**Selected crystals of two elements: calculated minimum optical phonon frequency and density**

Listed below are 16 crystals of two elements with their minimum optical phonon frequency and density. All values were computed with LDA using VASP.

| crystal | min. optical phonon at Γ (cm⁻¹) | density (g/cm³) |
|---|---|---|
| NbRh3 (Cu3Au type) | 162.8 | 11.867 |
| TaSi (Cmmm) | -96.7 | 11.430 |
| YSn3 (Cu3Au type) | 77.2 | 7.579 |
| NbB2 (P6/mmm) | 437.0 | 7.076 |
| SnO (P4/nmm) | 122.1 | 6.792 |
| LiIn3 (Cu3Au type) | 63.1 | 6.773 |
| MgSb2 (I4/mcm) | -41.1 | 6.138 |
| GeSe (R3m) | 75.0 | 5.882 |
| Y2O3 (R-3c) | 158.5 | 5.383 |
| SiSn (R-3m) | 50.9 | 4.633 |
| TiO2 (rutile) | 110.3 | 4.375 |
| Rb2Te (P6_3/mmc) | 41.8 | 4.297 |
| BAs (P6_3/mmc) | 30.3 | 4.012 |
| Na3Bi (P6_3/mmc) | 35.1 | 4.006 |
| MgF2 (fluorite) | 284.3 | 3.634 |
| Li2H (CdI2 type) | 221.6 | 0.768 |

The data show no systematic dependence of density on minimum optical phonon frequency. No crystal in the table exceeds NbB2 in minimum optical phonon frequency (437.0 cm⁻¹), and none falls below TaSi (-96.7 cm⁻¹).

Compared with measurement, LDA usually gives slightly smaller volumes and therefore slightly higher densities. Imaginary phonon frequencies are listed as negative numbers. Where such a value appears, the structure is unstable in this form.